Using VASP and mBJ, we calculated the effective hole mass and effective electron mass for 10 crystals of space group Cm, and the table shows the results. For the geometry, an earlier relaxation with r2SCAN was used. Unlike the other properties, the mean atomic mass needs no calculation beyond simple arithmetic, since it comes straight from the formula.

| crystal | hole mass (mₑ) | electron mass (mₑ) | mean atomic mass (u) |
|---|---|---|---|
| MgZnS2 | 0.813 | 0.3 | 38.45 |
| MgZnTe2 | 0.460 | 0.2 | 86.22 |
| MgZnO2 | 1.737 | 0.4 | 30.42 |
| AlGa2Sb3 | 0.141 | 0.1 | 88.62 |
| Al3GaIn2Sb5As | 0.161 | 0.1 | 88.67 |
| Zn3CdTeSeS2 | 0.438 | 0.2 | 72.41 |
| Mg2SiGeO6 | 3.617 | 0.5 | 24.53 |
| MgZnSe2 | 0.604 | 0.2 | 61.91 |
| Zn2Pb3Se2S3 | 0.982 | 0.6 | 100.65 |
| NaLiY2Se4 | 0.564 | 0.5 | 65.45 |

- There is a clear tendency here for a larger effective electron mass to come with a larger effective hole mass.
- NaLiY2Se4 and MgZnS2 go against this trend. NaLiY2Se4 has the larger effective electron mass (0.5 mₑ against 0.3 mₑ), yet its effective hole mass is smaller, at 0.564 mₑ against 0.813 mₑ.
- Swap one element for the next one down its group, and the effective hole mass goes down every time: MgZnO2 1.737 mₑ, MgZnS2 0.813 mₑ, MgZnSe2 0.604 mₑ, MgZnTe2 0.460 mₑ.
- On average, the effective hole mass is 1.446 mₑ for the 5 crystals that contain magnesium and 0.457 mₑ for the others.